Films with (0001) faces compared by work function and mean nearest-neighbour distance

The table below lists the work function and mean nearest-neighbour distance of 12 films with (0001) faces, calculated with PBEsol in VASP 6.6.1.

| crystal | crystal structure | film | work function (eV) | mean nearest-neighbour distance (Å) |
|---|---|---|---|---|
| Ir3W(0001) | P6_3/mmc | 11.0 Å | 5.5 | 2.6392 |
| Ni3S2(0001) | R32 | 9.3 Å | 5.3 | 2.1911 |
| Mo2As2O(0001) | R-3m | 6.3 Å | 4.8 | 2.0933 |
| Cu3Sn(0001) | P6_3/mmc | 8.5 Å | 4.5 | 2.6005 |
| HfTi6In(0001) | – | 9 Å, In at the surface | 4.4 | 2.7648 |
| Ti3In(0001) | P6_3/mmc | 9.5 Å | 4.3 | 2.7756 |
| WPb2(0001) | P6_222 | 12.6 Å | 4.2 | 2.8575 |
| Te(0001) | P3_121 | 4.0 Å | 4.1 | 2.5980 |
| In(0001) | – | 8 Å, In at the surface | 4.0 | 3.2723 |
| Mg3Sn(0001) | P6_3/mmc | 5.2 Å | 3.9 | 3.1185 |
| PrY2(0001) | – | 8 Å, Y at the surface | 3.8 | 3.1141 |
| LaAu3(0001) | P6_3/mmc | 7.1 Å | 3.7 | 2.9238 |

In the table, Ir3W(0001) has the largest work function and LaAu3(0001) the smallest, with values of 5.5 eV and 3.7 eV respectively. We can see a general tendency here: where the mean nearest-neighbour distance is larger, the work function is mostly smaller. The tendency does not hold for HfTi6In(0001) and Te(0001). With a larger mean nearest-neighbour distance (2.7648 Å against 2.5980 Å), HfTi6In(0001) still has a larger work function (4.4 eV against 4.1 eV). The crystals In(0001) and LaAu3(0001) also go against the tendency. With 3.2723 Å against 2.9238 Å, In(0001) has the larger mean nearest-neighbour distance of the two, but its work function (4.0 eV) is larger than the 3.7 eV of LaAu3(0001). Compare Ir3W(0001) with Te(0001): their mean nearest-neighbour distance is almost the same, 2.6392 Å against 2.5980 Å, while their work function stands well apart, 5.5 eV against 4.1 eV.